## How crystals of space group P3m1 that contain sulfur compare: elastic constant C13, mean nearest-neighbour distance, elastic constant C11 and elastic constant C33

This table covers 15 crystals of space group P3m1 that contain sulfur. Its columns show the elastic constant C13, mean nearest-neighbour distance, elastic constant C11 and elastic constant C33. Each value is the result of a calculation with PBEsol, done in VASP 6.6.1.

| crystal | C13 (GPa) | mean nearest-neighbour distance (Å) | C11 (GPa) | C33 (GPa) |
|---|---|---|---|---|
| Zn2BeSeS2 | 45 | 2.26 | 129 | 157 |
| BeSnS2 | 6 | 2.27 | 111 | 27 |
| Zn4Se3S | 40 | 2.39 | 109 | 130 |
| Zn3CdS4 | 47 | 2.34 | 108 | 140 |
| BaHfS3 | 48 | 2.64 | 105 | 81 |
| CdZnS2 | 47 | 2.37 | 96 | 127 |
| ZnCd2S3 | 46 | 2.42 | 95 | 116 |
| Zn3Te2S | 34 | 2.47 | 94 | 106 |
| MgHg2S3 | 42 | 2.50 | 89 | 88 |
| Cd6SeS5 | 43 | 2.54 | 85 | 93 |
| MgHgS2 | 42 | 2.48 | 83 | 89 |
| Cd3Hg3SeS5 | 43 | 2.55 | 82 | 92 |
| HgSnS2 | 4 | 2.78 | 79 | 14 |
| BeCd3Se2S2 | 45 | 2.41 | 78 | 123 |
| Zn2Hg2TeS3 | 42 | 2.44 | 77 | 112 |

Sort the crystals by elastic constant C33, and the mean nearest-neighbour distance mostly falls as you go. Not every crystal fits. Zn3Te2S has a higher elastic constant C33 than BeSnS2, 106 GPa against 27 GPa. Yet its mean nearest-neighbour distance is larger, 2.47 Å against 2.27 Å. The mean nearest-neighbour distance ranges from 2.26 Å for Zn2BeSeS2 up to 2.78 Å for HgSnS2.